Formation energy, longitudinal speed of sound, density and volume per atom in crystals that contain germanium

For 13 crystals that contain germanium, formation energy, longitudinal speed of sound, density and volume per atom were calculated with PET-OMAD-S, using UPET. The table gives the results.

<table>
<tr><th>crystal</th><th>formation energy (eV/atom)</th><th>longitudinal speed of sound (km/s)</th><th>density (g/cm³)</th><th>volume per atom (Å³)</th></tr>
<tr><td>GePb4TeSe4 (R3m)</td><td>−0.431</td><td>3.072</td><td>8.002</td><td>27.91</td></tr>
<tr><td>GePb3Se4 (Pm-3m)</td><td>−0.410</td><td>3.249</td><td>7.789</td><td>26.92</td></tr>
<tr><td>LaCdGe (P6_3mc)</td><td>−0.553</td><td>3.963</td><td>7.155</td><td>25.06</td></tr>
<tr><td>Ge9Pb (Cm)</td><td>0.076</td><td>4.085</td><td>5.863</td><td>24.38</td></tr>
<tr><td>Si4GeSn (Cm)</td><td>0.060</td><td>5.733</td><td>3.741</td><td>22.46</td></tr>
<tr><td>Mg8Ge3Sn (Pm-3m)</td><td>−0.258</td><td>5.227</td><td>3.274</td><td>22.45</td></tr>
<tr><td>Si3Ge3PbC (P3m1)</td><td>0.317</td><td>5.071</td><td>5.288</td><td>20.46</td></tr>
<tr><td>Si3Ge3SnC (P3m1)</td><td>0.203</td><td>5.786</td><td>4.549</td><td>19.75</td></tr>
<tr><td>Pt8Si3Ge (P4/mmm)</td><td>−0.655</td><td>4.295</td><td>15.283</td><td>15.55</td></tr>
<tr><td>Hf2GeN4 (Pm)</td><td>−1.070</td><td>4.718</td><td>7.834</td><td>14.71</td></tr>
<tr><td>TaSi3Ge2C2 (Cm)</td><td>0.069</td><td>6.223</td><td>6.364</td><td>14.17</td></tr>
<tr><td>MoSiGe (I4mm)</td><td>−0.402</td><td>6.951</td><td>7.759</td><td>14.03</td></tr>
<tr><td>HfGeN2 (P4/mmm)</td><td>−0.724</td><td>5.833</td><td>10.116</td><td>11.46</td></tr>
</table>

6.951 km/s for MoSiGe is the highest longitudinal speed of sound listed. The lowest is 3.072 km/s, for GePb4TeSe4. The table shows a tendency: a larger volume per atom goes mostly with a lower longitudinal speed of sound.

Si4GeSn and Pt8Si3Ge go against this. Si4GeSn has the larger volume per atom (22.46 Å³ against 15.55 Å³), yet its longitudinal speed of sound is higher: 5.733 km/s against 4.295 km/s. Mean longitudinal speed of sound: 3.869 km/s for the 4 crystals that contain lead, 5.414 km/s for the others.